### Results for phosphorus-doped crystals: substitution energy, distance to the site's neighbours and change in volume per atom

For 9 phosphorus-doped crystals, the substitution energy, distance to the site's neighbours and change in volume per atom were computed at the PBEsol level in the unnamed plane-wave code and are listed here.

\begin{tabular}{lrrrrr}
\hline
crystal & crystal structure & defect & substitution energy (eV) & mean distance to neighbours (Å) & change in volume (\%) \\
\hline
PdTe & NiAs type & P-doped, cell of 32 atoms & 0.543 & 2.52 & -1.56 \\
Cu2O & Pn-3m & P-doped, cell of 48 atoms & 1.224 & 1.95 & -0.47 \\
HfSiC2 & Cm & P-doped, cell of 32 atoms & -0.305 & 2.40 & 0.03 \\
Ge9Sn & R3m & P-doped, cell of 30 atoms & 0.557 & 2.44 & 0.05 \\
InN & zinc blende & P-doped, cell of 32 atoms & 0.478 & 2.44 & 3.17 \\
MnCN2 & R-3m & P-doped, cell of 32 atoms & 2.099 & 1.62 & 3.27 \\
Ba4Zr3O10 & I4/mmm & P-doped, cell of 34 atoms & 5.740 & 2.64 & 3.58 \\
TiO2 & Pnma & P-doped, cell of 24 atoms & 6.614 & 2.39 & 5.04 \\
PbO2 & Pa-3 & P-doped, cell of 24 atoms & 1.594 & 2.23 & 7.79 \\
\hline
\end{tabular}

There was a general trend in the table for the substitution energy to be higher when the change in volume per atom was larger. An exception to this was found in P-doped InN compared with P-doped Cu2O: 3.17 % against -0.47 % for the change in volume per atom, which is larger for P-doped InN, but 0.478 eV against 1.224 eV for the substitution energy, which is lower for P-doped InN. The substitution energy was highest for P-doped TiO2 (6.614 eV) and lowest for P-doped HfSiC2 (-0.305 eV).

All defects were treated as neutral. Their energies refer to atoms exchanged with the pure elements.